I calculated the defect formation energy and gap between filled and empty levels of 8 point defects in crystals that contain selenium with LDA in VASP and list the results in the table below.

```
crystal       crystal structure                                                    defect  defect formation energy (eV)  gap between filled and empty levels (eV)
ZnGa2Se2S2                 Cmm2                              Ga vacancy, cell of 27 atoms                         3.865                                       0.0
Cs4WSeO6                     P3                Cs vacancy (site 1 of 4), cell of 35 atoms                         3.559                                       0.0
AlGaCu2Se4                  I-4                              Al vacancy, cell of 39 atoms                         3.133                                       0.0
GaCuSe2                   I-42d                         Cu interstitial, cell of 33 atoms                         2.019                                       0.0
K2Se               antifluorite                         Se interstitial, cell of 25 atoms                         0.561                                       1.3
TlBiTeSe                    R3m                       Te-on-Se antisite, cell of 28 atoms                         0.379                                       0.3
Bi3Sb3Te5Se4                  –  Se-on-Te antisite (site 5 of 5), sheet, cell of 30 atoms                        -0.239                                       0.6
SnPbSeS                       –                 S-on-Se antisite, sheet, cell of 36 atoms                        -0.299                                       1.1
```

A higher defect formation energy mostly goes along with a smaller gap between filled and empty levels in this set. An exception: the Se interstitial in K2Se has a higher defect formation energy than the Se-on-Te antisite in Bi3Sb3Te5Se4 (0.561 eV against -0.239 eV), yet its gap between filled and empty levels of 1.3 eV is larger than the 0.6 eV of the Se-on-Te antisite in Bi3Sb3Te5Se4. The mean gap between filled and empty levels is 0.0 eV for the 3 crystals that contain gallium and 0.7 eV for those that do not.

Defect energies are given for neutral defects, with atoms exchanged with the pure elements.